This table holds the calculated elastic constant C13, formation energy and bulk modulus of 7 crystals that contain oxygen. The calculations were done in SIESTA 5.4.2 at the PBE+D3 level.

| crystal | structure | C13 (GPa) | formation energy (eV/atom) | bulk modulus (GPa) |
|---|---|---|---|---|
| Ba2ZnHgO4 | P4/mmm | 19 | −1.8689 | 52 |
| ZnO | wurtzite | 121 | −1.4877 | 155 |
| CdSnO3 | R32 | 89 | −1.4494 | 140 |
| Bi2IBrO2 | P4mm | 22 | −1.2322 | 39 |
| LiBiO3 | R-3c | 67 | −1.1851 | 100 |
| Sb2IBrO2 | P4mm | 20 | −1.0915 | 40 |
| LiAuO | I4/mmm | 45 | −0.9842 | 80 |

In most cases, the crystal with the higher elastic constant C13 also has the higher bulk modulus. This does not hold for Bi2IBrO2 and Ba2ZnHgO4. The elastic constant C13 of Bi2IBrO2 is higher (22 GPa against 19 GPa), but its bulk modulus of 39 GPa is lower than the 52 GPa of Ba2ZnHgO4.